## Calculated mean nearest-neighbour distance and surface energy for films with (001) faces

This table gives the mean nearest-neighbour distance and surface energy of 9 films with (001) faces. The values are results of calculations with PET-MAD-S 1.6 in UPET 0.3.1.

| crystal | crystal structure | film | mean nearest-neighbour distance (Å) | surface energy (J/m²) |
|---|---|---|---|---|
| PbS(001) | rock salt | 8.9 Å | 2.8924 | 0.33 |
| PtGe(001) | Pnma | 15.2 Å | 2.5080 | 1.15 |
| HfTa2C3(001) | Immm | 9.6 Å | 2.1838 | 3.87 |
| Rh(001) | fcc | 11.5 Å | 2.6453 | 2.61 |
| Ta2Mo(001) | Fmmm | 13.6 Å | 2.6953 | 2.61 |
| BaCl2(001) | Pnma | 14.0 Å | 3.0772 | 0.32 |
| Cu(001) | fcc | 8.9 Å | 2.4937 | 1.77 |
| LaBi(001) | rock salt | 16.6 Å | 3.2689 | 0.50 |
| CuAu2(001) | C2/c | 9.1 Å | 2.7067 | 1.00 |

Crystals with a higher surface energy tend to have a smaller mean nearest-neighbour distance. The rule is not strict. Compare Ta2Mo(001) and PtGe(001). The surface energy of Ta2Mo(001) is higher, at 2.61 J/m² against 1.15 J/m². Yet its mean nearest-neighbour distance is larger: 2.6953 Å against 2.5080 Å. Among these crystals, the surface energy of HfTa2C3(001) is highest, namely 3.87 J/m². That of BaCl2(001) is lowest, namely 0.32 J/m².